Below are 7 crystals with the cubic perovskite structure that contain fluorine with their maximum zone-centre phonon frequency without LO shift, mean nearest-neighbour distance and minimum optical phonon frequency, each calculated with PET-OMat-S using UPET.

| crystal | max. phonon at Γ, no LO shift (cm⁻¹) | mean nearest-neighbour distance (Å) | min. optical phonon at Γ (cm⁻¹) |
|---|---|---|---|
| CsCaF3 | 332.62 | 2.4808 | 86.18 |
| RbCaF3 | 376.03 | 2.4452 | 65.92 |
| CsSrF3 | 323.35 | 2.6154 | 38.86 |
| CsPbF3 | 150.76 | 2.6530 | 25.35 |
| CaTlF3 | 383.60 | 2.4426 | -39.05 |
| TaClF3 | 372.35 | 2.2142 | -118.25 |
| KSnF3 | 123.42 | 2.5593 | -151.31 |

The mean nearest-neighbour distance is largest for CsPbF3, with 2.6530 Å, and smallest for TaClF3, with 2.2142 Å. In general, crystals with a larger mean nearest-neighbour distance have a lower maximum zone-centre phonon frequency without LO shift, although the relation is only approximate. One exception is RbCaF3, with a mean nearest-neighbour distance of 2.4452 Å and a maximum zone-centre phonon frequency without LO shift of 376.03 cm⁻¹, compared with TaClF3, with a mean nearest-neighbour distance of 2.2142 Å and a maximum zone-centre phonon frequency without LO shift of 372.35 cm⁻¹. Its mean nearest-neighbour distance is larger, but its maximum zone-centre phonon frequency without LO shift is higher.

Negative values in the frequency table below are how imaginary phonon frequencies are listed. Where one appears, the structure is not stable as given.